The table lists the ionisation energy and band gap of 10 films with (11-20) faces. All values were calculated with SCAN in GPAW 26.7.0. Before these calculations, the structures had been relaxed with r2SCAN.

| crystal | crystal structure | film | ionisation energy (eV) | band gap (eV) |
|---|---|---|---|---|
| Si5Sn(11-20) | P3m1 | 7.9 Å, H-capped | 4.9 | 1.42 |
| GeC5(11-20) | P3m1 | 8.3 Å | 5.1 | 0.64 |
| Al2GaAs3(11-20) | P3m1 | 10.1 Å | 5.4 | 1.08 |
| AlGaBAs3(11-20) | P3m1 | 9.6 Å | 5.2 | 0.85 |
| Al3AsPN(11-20) | P3m1 | 7.3 Å | 5.5 | 1.69 |
| AlGeP(11-20) | P3m1 | 9.8 Å | 5.3 | 0.55 |
| HgCdTe2(11-20) | P3m1 | 11.5 Å | 5.3 | 1.06 |
| Al2GaAsP2(11-20) | P3m1 | 3.9 Å | 6.1 | 2.38 |
| Cd2PCl(11-20) | P3m1 | 8.6 Å | 5.5 | 1.15 |
| CdHgTeS(11-20) | P3m1 | 4.4 Å | 5.8 | 2.02 |

As a rule, the ionisation energy is higher in the crystals whose band gap is larger. The rule is not strict. Compare Si5Sn(11-20) and AlGeP(11-20). The band gap is larger for Si5Sn(11-20), 1.42 eV against 0.55 eV. Still, the ionisation energy of Si5Sn(11-20) is lower, 4.9 eV against 5.3 eV. 4 crystals in the table contain phosphorus. Their mean ionisation energy is 5.6 eV. The other crystals have a mean ionisation energy of 5.3 eV.